**Computed minimum direct gap and effective electron mass for crystals that contain hafnium**

Calculations with optB88-vdW, run in SIESTA 5.4.2, provide the minimum direct gap and effective electron mass of the 6 crystals that contain hafnium below. Before these calculations, a relaxation with r2SCAN fixed the crystal structures. Unlike the other columns, the mean atomic mass follows directly from the formula, not from the calculations.

| crystal | mean atomic mass (u) | minimum direct gap (eV) | electron mass (mₑ) |
|---|---|---|---|
| HfSi2GeO8 (P3) | 36.27 | 4.83 | 0.925 |
| HfTi3O8 (P-42m) | 37.51 | 2.55 | 1.941 |
| MgHfO3 (P4mm) | 50.16 | 2.58 | 0.405 |
| HfGeO3 (cubic perovskite) | 59.82 | 1.91 | 0.288 |
| HfSnO3 (cubic perovskite) | 69.04 | 1.87 | 0.257 |
| HfPbO3 (cubic perovskite) | 86.74 | 2.52 | 0.277 |

- The minimum direct gap ranges from 1.87 eV for HfSnO3 to 4.83 eV for HfSi2GeO8.
- The table shows a tendency for the minimum direct gap to be smaller when the mean atomic mass is higher.
- Against the trend, the minimum direct gap of MgHfO3 is larger than that of HfTi3O8, 2.58 eV against 2.55 eV, although its mean atomic mass is higher, 50.16 u against 37.51 u.
- In the series HfGeO3 1.91 eV, HfSnO3 1.87 eV, HfPbO3 2.52 eV, one element moves down its group of the periodic table, but the minimum direct gap does not change in one direction throughout.